## Crystals that contain carbon: calculated transverse speed of sound, density and Poisson's ratio

The table below lists the transverse speed of sound, density and Poisson's ratio of 12 crystals that contain carbon, which I calculated with PET-OMAD-S in UPET.

```json
[
  {"crystal": "WMoC (I-4m2)", "transverse speed of sound (km/s)": 3.218, "density (g/cm³)": 13.2, "Poisson's ratio": 0.29},
  {"crystal": "HfTa3C4 (P4/mmm)", "transverse speed of sound (km/s)": 3.370, "density (g/cm³)": 14.2, "Poisson's ratio": 0.26},
  {"crystal": "TiWSi2C4 (P3m1)", "transverse speed of sound (km/s)": 3.548, "density (g/cm³)": 6.0, "Poisson's ratio": 0.33},
  {"crystal": "HfNb3CN3 (Pm-3m)", "transverse speed of sound (km/s)": 4.008, "density (g/cm³)": 9.8, "Poisson's ratio": 0.26},
  {"crystal": "Nb8CN5 (C222)", "transverse speed of sound (km/s)": 4.061, "density (g/cm³)": 8.3, "Poisson's ratio": 0.28},
  {"crystal": "SnC3 (P-4m2)", "transverse speed of sound (km/s)": 4.345, "density (g/cm³)": 6.3, "Poisson's ratio": 0.25},
  {"crystal": "Zr6CN5 (C2/m)", "transverse speed of sound (km/s)": 4.355, "density (g/cm³)": 7.3, "Poisson's ratio": 0.25},
  {"crystal": "HfTi3CN3 (R3m)", "transverse speed of sound (km/s)": 4.607, "density (g/cm³)": 7.8, "Poisson's ratio": 0.23},
  {"crystal": "Zr3Ti3C2N4 (Pmm2)", "transverse speed of sound (km/s)": 4.954, "density (g/cm³)": 6.3, "Poisson's ratio": 0.23},
  {"crystal": "ZrTiCN (P4/mmm)", "transverse speed of sound (km/s)": 5.057, "density (g/cm³)": 6.2, "Poisson's ratio": 0.22},
  {"crystal": "TiVC2 (P4/mmm)", "transverse speed of sound (km/s)": 5.576, "density (g/cm³)": 5.5, "Poisson's ratio": 0.22},
  {"crystal": "CaAl2C2 (P-3m1)", "transverse speed of sound (km/s)": 5.886, "density (g/cm³)": 3.1, "Poisson's ratio": 0.17}
]
```

The density and the transverse speed of sound tended to move in opposite directions: where the density was higher, the transverse speed of sound was mostly lower. HfTi3CN3 and TiWSi2C4 did not fit this. The density of HfTi3CN3 was higher (7.8 g/cm³ against 6.0 g/cm³), but its transverse speed of sound was higher, 4.607 km/s against 3.548 km/s. I split the table into the 3 crystals that contain hafnium and the remainder. The mean density was 10.6 g/cm³ for the first group and 6.9 g/cm³ for the second.